For 15 crystals that contain tantalum, the table gives density and band gap. The values come from vdW-DF2 calculations that I run in SIESTA.

```
crystal            density (g/cm³)  band gap (eV)
TaVO4 (Cmmm)                 6.945          0.000
ScTaSi2O8 (I-4m2)            5.146          3.270
TaWN2 (Pmm2)                14.431          0.000
Ta2Zn2O7 (C2/m)              6.360          3.384
LiTaO3 (R-3c)                6.945          2.999
TaCu (CsCl type)            12.724          0.000
LiTaO3 (R3c)                 6.947          3.565
Ba2TaBiO6 (Pmm2)             6.633          1.982
TiTaC2 (R-3m)                9.244          0.000
TaCu (R-3m)                 12.271          0.000
Li2TaNbO6 (R3)               5.616          3.295
TaCu (NiAs type)            11.650          0.000
Ta2O5 (I4/mmm)               5.319          1.607
Ta3RhO8 (P2/m)               8.426          0.000
Ba2TaBiO6 (R-3)              7.349          2.708
```

On the whole, the band gap falls as the density rises: where the density is higher, the band gap tends to be smaller. LiTaO3 (R3c) and Ta2O5 go against this: LiTaO3 (R3c) has the higher density (6.947 g/cm³ against 5.319 g/cm³), yet its band gap is larger, 3.565 eV against 1.607 eV. Averaged over the crystals that contain oxygen, 10 in all, the band gap is 2.281 eV. For the rest it is 0.000 eV.